**Maximum shift of a host atom, outward shift of the neighbours and defect formation energy of point defects in crystals that contain copper**

For 19 point defects in crystals that contain copper we now have maximum shift of a host atom, outward shift of the neighbours and defect formation energy, calculated at the SevenNet-0 level in SevenNet 0.13.0. They are all in the table.

| crystal | crystal structure | defect | max. shift of a host atom (Å) | mean outward shift of neighbours (Å) | defect formation energy (eV) |
|---|---|---|---|---|---|
| Cu | fcc | Cu vacancy, cell of 26 atoms | 0.02 | -0.02 | 0.932 |
| MgCuSb | half-Heusler | Mg vacancy, cell of 23 atoms | 0.04 | -0.03 | 1.089 |
| Cu3Pt | Cu3Au type | Pt vacancy, cell of 31 atoms | 0.05 | -0.05 | 0.874 |
| Al6CuPt | P4/mmm | Al-on-Pt antisite, cell of 32 atoms | 0.06 | 0.02 | 2.865 |
| Al4NiCuW2 | P4/mmm | Cu vacancy, cell of 31 atoms | 0.06 | -0.01 | 0.641 |
| GaCuO2 | P6_3/mmc | Cu vacancy, cell of 31 atoms | 0.08 | 0.06 | 0.755 |
| CuBS2 | I-42d | Cu vacancy, cell of 31 atoms | 0.09 | -0.06 | 0.101 |
| Ga2CuAgSe4 | I-4 | Cu vacancy, cell of 31 atoms | 0.11 | -0.08 | 0.233 |
| Cu4O3 | I4_1/amd | Cu vacancy (2-fold site), cell of 27 atoms | 0.12 | 0.09 | 0.676 |
| CuPtSn2 | P-6m2 | Cu vacancy, cell of 31 atoms | 0.14 | -0.08 | 0.355 |
| CuScO2 | R-3m | O vacancy, cell of 27 atoms | 0.15 | -0.10 | 4.965 |
| Al2Cu | P-3m1 | Al vacancy, cell of 26 atoms | 0.18 | -0.03 | 0.534 |
| CuO | P4_2/mmc | Cu vacancy, cell of 31 atoms | 0.20 | 0.20 | 0.139 |
| Al4CuRh | I422 | Rh vacancy, cell of 23 atoms | 0.22 | -0.05 | 2.835 |
| Al8CoCuRu2 | P4/mmm | Cu-on-Al antisite, cell of 24 atoms | 0.28 | -0.08 | 0.729 |
| Ti2AlCuO6 | R3 | Al vacancy, cell of 39 atoms | 0.35 | 0.21 | 5.218 |
| ZnCuO2 | P3m1 | O vacancy (next to 1 Cu and 3 Zn), cell of 35 atoms | 0.39 | 0.37 | 2.723 |
| CuRhO2 | R-3m | O vacancy, +3% biaxial strain in the (0001) plane, cell of 27 atoms | 0.42 | -0.28 | 2.696 |
| Al4CuAu | I422 | Cu-on-Al antisite, cell of 24 atoms | 0.47 | -0.01 | 0.040 |

The outward shift of the neighbours of the O vacancy in ZnCuO2 is largest in the table at 0.37 Å, while that of the O vacancy in CuRhO2 is smallest at -0.28 Å. Knowing the outward shift of the neighbours here doesn't tell you much about the defect formation energy. All defects here are neutral. Their energies refer to atoms exchanged with the pure elements.